### Point defects in crystals that contain yttrium: gap between filled and empty levels and maximum atomic spin moment

The following table holds calculated gap between filled and empty levels and maximum atomic spin moment for 11 point defects in crystals that contain yttrium. We run all calculations with PBEsol in VASP 6.6.1.

```json
[
  {"crystal": "Y2Si2O7", "crystal structure": "P2_1/m", "defect": "Fe-doped, cell of 44 atoms", "gap between filled and empty levels (eV)": 0.78, "max. spin moment of an atom (μB)": 2.938},
  {"crystal": "Y2TaNbO8", "crystal structure": "C2", "defect": "Nb vacancy, cell of 47 atoms", "gap between filled and empty levels (eV)": 0.26, "max. spin moment of an atom (μB)": 0.938},
  {"crystal": "LuYCl6", "crystal structure": "–", "defect": "S-doped, sheet, cell of 32 atoms", "gap between filled and empty levels (eV)": 0.79, "max. spin moment of an atom (μB)": 0.500},
  {"crystal": "YTaO4", "crystal structure": "P2/c", "defect": "12.5% N", "gap between filled and empty levels (eV)": 0.38, "max. spin moment of an atom (μB)": 0.480},
  {"crystal": "Y2Sc4O9", "crystal structure": "R3", "defect": "11.1% N", "gap between filled and empty levels (eV)": 0.83, "max. spin moment of an atom (μB)": 0.468},
  {"crystal": "LuYTa2O8", "crystal structure": "C2", "defect": "12.5% F", "gap between filled and empty levels (eV)": 0.23, "max. spin moment of an atom (μB)": 0.403},
  {"crystal": "LaYNb2O8", "crystal structure": "C2", "defect": "La-on-Nb antisite (site 1 of 2), cell of 24 atoms", "gap between filled and empty levels (eV)": 0.00, "max. spin moment of an atom (μB)": 0.307},
  {"crystal": "CaY2Te2Se2", "crystal structure": "P2/m", "defect": "Bi-doped, cell of 28 atoms", "gap between filled and empty levels (eV)": 0.09, "max. spin moment of an atom (μB)": 0.289},
  {"crystal": "YCuO2", "crystal structure": "R-3m", "defect": "Pb-doped, cell of 28 atoms", "gap between filled and empty levels (eV)": 0.00, "max. spin moment of an atom (μB)": 0.192},
  {"crystal": "YGa3N4", "crystal structure": "P-43m", "defect": "Zn-doped, cell of 32 atoms", "gap between filled and empty levels (eV)": 0.00, "max. spin moment of an atom (μB)": 0.112},
  {"crystal": "LaYTa2O8", "crystal structure": "P2", "defect": "Zr-doped, cell of 24 atoms", "gap between filled and empty levels (eV)": 0.00, "max. spin moment of an atom (μB)": 0.106}
]
```

The table shows a tendency for gap between filled and empty levels and maximum atomic spin moment to rise together. The tendency does not hold for Y2Sc4O9 with 11.1% N and the Nb vacancy in Y2TaNbO8. With 0.83 eV against 0.26 eV, Y2Sc4O9 with 11.1% N has the larger gap between filled and empty levels, yet its maximum atomic spin moment (0.468 μB) is smaller than that of the Nb vacancy in Y2TaNbO8 (0.938 μB). A nearly equal gap between filled and empty levels (0.78 eV for Fe-doped Y2Si2O7, 0.79 eV for S-doped LuYCl6) does not bring a similar maximum atomic spin moment here, since the values are 2.938 μB and 0.500 μB.